Below are 13 crystals that contain magnesium. Their band gaps come from calculations with LDA in Quantum ESPRESSO. The structures used here come from an earlier relaxation with r2SCAN. The mean atomic mass is not a calculated result. It follows from the formula.

| crystal | mean atomic mass (u) | band gap (eV) |
|---|---|---|
| MgO (wurtzite) | 20 | 3.470 |
| MgAlGaO4 (Imma) | 26 | 3.961 |
| MgGe2O5 (P-1) | 31 | 2.691 |
| MgCu2O3 (Pmmn) | 33 | 0.000 |
| Li2MgSnS4 (Pc) | 36 | 2.387 |
| MgGaInO4 (R3m) | 39 | 2.100 |
| Mg2InN (R-3m) | 44 | 0.000 |
| BaMgTe2O7 (Ama2) | 48 | 2.090 |
| MgGeAsP (I2_12_12_1) | 51 | 1.074 |
| Mg2Cd2TeS3 (Pmmm) | 62 | 0.000 |
| MgCdSe2 (P-3m1) | 74 | 0.481 |
| MgCdSe2 (P3m1) | 74 | 1.005 |
| MgAg2Pb (P6_3/mmc) | 112 | 0.000 |

Of the crystals in the table, 6 contain oxygen. On average, their band gap is 2.385 eV. For the remaining ones it is 0.707 eV. Crystals with a higher mean atomic mass mostly have a smaller band gap. This is a trend, not a strict rule. An exception is MgGeAsP. Its mean atomic mass is higher than that of MgCu2O3, at 51 u against 33 u. Its band gap is larger, though, at 1.074 eV against 0.000 eV.